## Table of maximum zone-centre phonon frequency without LO shift and volume per atom for crystals that contain bromine

Using SevenNet with SevenNet-l3i5, we calculated the maximum zone-centre phonon frequency without LO shift and volume per atom of 8 crystals that contain bromine. Here are the numbers. We list the mean atomic mass for reference. It is taken from the formula rather than computed.

| crystal | structure | mean atomic mass (u) | max. phonon at Γ, no LO shift (cm⁻¹) | volume per atom (Å³) |
|---|---|---|---|---|
| Cs3LaBr6 | Fm-3m | 102 | 162.58 | 51.363 |
| La3Se4Br | C2/m | 102 | 203.78 | 32.463 |
| Cu2IBr | Pmc2_1 | 83 | 152.41 | 25.737 |
| ScV2BrN2 | P-6m2 | 42 | 439.23 | 13.848 |
| RbBrF6 | R-3 | 35 | 555.45 | 16.814 |
| MgZnBr4 | Cmmm | 68 | 278.11 | 28.001 |
| NaBrF6 | R-3 | 27 | 552.38 | 14.052 |
| K3SiBr7 | P4/mbm | 64 | 342.98 | 34.867 |

The volume per atom is largest for Cs3LaBr6 (51.363 Å³) and smallest for ScV2BrN2 (13.848 Å³). The volume per atom and the mean atomic mass mostly move together here. A crystal with a larger volume per atom usually also has a higher mean atomic mass. The trend does not hold for K3SiBr7 and Cu2IBr. The volume per atom is 34.867 Å³ for K3SiBr7 and 25.737 Å³ for Cu2IBr, while the mean atomic mass is 64 u for K3SiBr7, which is lower than the 83 u of Cu2IBr.